## Crystals of two elements and their calculated density and maximum zone-centre phonon frequency without LO shift

For 7 crystals of two elements, I computed the density and maximum zone-centre phonon frequency without LO shift with UPET at the PET-OMat-S level, and the results are collected in the following table.

\begin{tabular}{lrrr}
\hline
crystal & structure & density (g/cm³) & max. phonon at Γ, no LO shift (cm⁻¹) \\
\hline
Si3Ge & C2/m & 3.1 & 493.4 \\
PtP2 & C2/c & 8.3 & 470.1 \\
V2S5 & C2/c & 3.4 & 329.0 \\
MnFe3 & R-3m & 8.3 & 322.8 \\
PdAs2 & C2/c & 6.9 & 249.2 \\
Ru3Ge & Cu3Au type & 11.0 & 209.6 \\
ZnAu & Fd-3m & 13.2 & 129.8 \\
\hline
\end{tabular}

A higher density usually goes with a lower maximum zone-centre phonon frequency without LO shift in this table. PtP2 does not fit this tendency: its density is higher than that of PdAs2 (8.3 g/cm³ against 6.9 g/cm³), yet its maximum zone-centre phonon frequency without LO shift is higher (470.1 cm⁻¹ against 249.2 cm⁻¹). The density ranges from 3.1 g/cm³ for Si3Ge to 13.2 g/cm³ for ZnAu.